## Computed volume per atom and density across crystals of space group C222

Calculations with PBEsol in Quantum ESPRESSO 7.5 give the volume per atom and density shown here. The set holds 10 crystals of space group C222. The formula fixes the mean atomic mass. It is not an output of the calculations.

| crystal | volume per atom (Å³) | density (g/cm³) | mean atomic mass (u) |
|---|---|---|---|
| Ge2BiSb3Te8 | 31.244 | 6.6 | 124 |
| Ta2MoSi6 | 13.952 | 8.3 | 70 |
| ZrHfGe2O8 | 12.308 | 6.1 | 45 |
| Zr3TiO8 | 13.469 | 4.6 | 37 |
| Mg3Ag5 | 17.312 | 7.3 | 77 |
| Ge2BiSb3S8 | 22.869 | 5.1 | 70 |
| TiNb2Si6 | 14.195 | 5.2 | 45 |
| TiMo2Si6 | 13.397 | 5.6 | 45 |
| Ge2BiSb3Se8 | 25.753 | 6.2 | 97 |
| Ti8C3N | 12.850 | 4.7 | 36 |

Ge2BiSb3Te8 has the largest volume per atom in the table, at 31.244 Å³. ZrHfGe2O8 has the smallest volume per atom, at 12.308 Å³. Crystals with a higher mean atomic mass mostly have a larger volume per atom as well. The trend is not strict.

One exception is ZrHfGe2O8 compared with Zr3TiO8. The mean atomic mass of ZrHfGe2O8 is higher (45 u against 37 u). Its volume per atom, 12.308 Å³, is still smaller than the 13.469 Å³ of Zr3TiO8. In the series Ge2BiSb3S8 22.869 Å³, Ge2BiSb3Se8 25.753 Å³, Ge2BiSb3Te8 31.244 Å³, only one element is replaced, down the same group. The volume per atom grows step by step. A mean volume per atom of 26.622 Å³ holds for the 3 crystals that contain antimony. The remaining crystals average 13.926 Å³.